**Calculated density of states near the Fermi level, mean nearest-neighbour distance and Fermi velocity of crystals that contain niobium**

The table lists the density of states near the Fermi level, mean nearest-neighbour distance and Fermi velocity of 10 crystals that contain niobium, calculated with rVV10 in the unnamed plane-wave code. The mean atomic mass is not a calculated result. It follows from the chemical formula.

| crystal | DOS within 0.2 eV of the Fermi level (states/eV per atom) | mean nearest-neighbour distance (Å) | mean atomic mass (u) | mean Fermi velocity (×10⁵ m/s) |
|---|---|---|---|---|
| NbO2 (R3m) | 0.824 | 2.098 | 41.6 | 2.10 |
| TiNbN2 (P4/mmm) | 0.500 | 2.180 | 42.2 | 7.37 |
| NbS2 (CdI2 type) | 0.639 | 2.505 | 52.3 | 4.19 |
| NbN (rock salt) | 0.484 | 2.230 | 53.5 | 8.05 |
| NbSeS (R3m) | 0.977 | 2.548 | 68.0 | 2.09 |
| NbSe2 (P-3m1) | 0.643 | 2.641 | 83.6 | 4.31 |
| NbSe2 (R3m) | 0.995 | 2.639 | 83.6 | 2.23 |
| NbTeS (R3m) | 1.071 | 2.618 | 84.2 | 1.88 |
| NbSnPbC (R3m) | 0.511 | 2.397 | 107.7 | 6.35 |
| NbTe2 (R3m) | 1.030 | 2.839 | 116.0 | 2.35 |

NbTeS has the highest density of states near the Fermi level in the table, 1.071 states/eV per atom, and NbN the lowest, 0.484 states/eV per atom. Sorting by Fermi velocity shows a tendency: a higher Fermi velocity is usually paired with a lower density of states near the Fermi level. Compare NbTe2 and NbO2. The Fermi velocity is 2.35 ×10⁵ m/s for NbTe2 and 2.10 ×10⁵ m/s for NbO2, and the density of states near the Fermi level is 1.030 states/eV per atom for NbTe2 and 0.824 states/eV per atom for NbO2. The crystal with the higher Fermi velocity thus has the higher density of states near the Fermi level, against the tendency.